Calculation of density, lattice parameter a, formation energy and bulk modulus for crystals of space group Im-3m

For 14 crystals of space group Im-3m, the density, lattice parameter a, formation energy and bulk modulus were calculated with r2SCAN using the unnamed plane-wave code, and the values are given below.

```
crystal      density (g/cm³)  a (Å)  formation energy (eV/atom)  bulk modulus (GPa)
Ta7In                 15.700  6.636                      0.0473              193.05
Nb3W5                 15.016  6.423                     -0.0538              261.87
TaW7                  18.915  6.364                     -0.0546              305.04
La4Mg3Zn               4.793  7.834                     -0.1560               36.70
YSc3Cu4                5.542  6.592                     -0.2530               89.12
La4MgZn3               5.858  7.606                     -0.2554               44.08
Y4In3Cu                6.244  7.406                     -0.4975               65.67
Sc4Al3Ru               4.076  6.656                     -0.5547               99.73
Al4Ni3Ru               6.573  5.795                     -0.7108              188.52
Al4Rh3Ru               8.161  5.950                     -1.1111              218.15
Th4As3P               10.283  7.258                     -1.2628              103.35
K4I3Cl                 3.228  8.383                     -1.8369               15.63
W3MoO12                6.377  7.590                     -2.1889              249.63
Ba3CaTi4O12            5.586  7.920                     -3.3898              183.61
```

A tendency is seen for the density to rise with the bulk modulus: a higher bulk modulus mostly goes with a higher density. Against the trend, a higher bulk modulus is found for Sc4Al3Ru than for La4MgZn3 (99.73 GPa and 44.08 GPa), whereas the density of Sc4Al3Ru is lower: 4.076 g/cm³, compared with 5.858 g/cm³. For the 3 entries that contain tungsten, the mean bulk modulus comes to 272.18 GPa. The other entries give a mean of 112.51 GPa. Of all entries, TaW7 has the highest bulk modulus, at 305.04 GPa, while K4I3Cl has the lowest, at 15.63 GPa.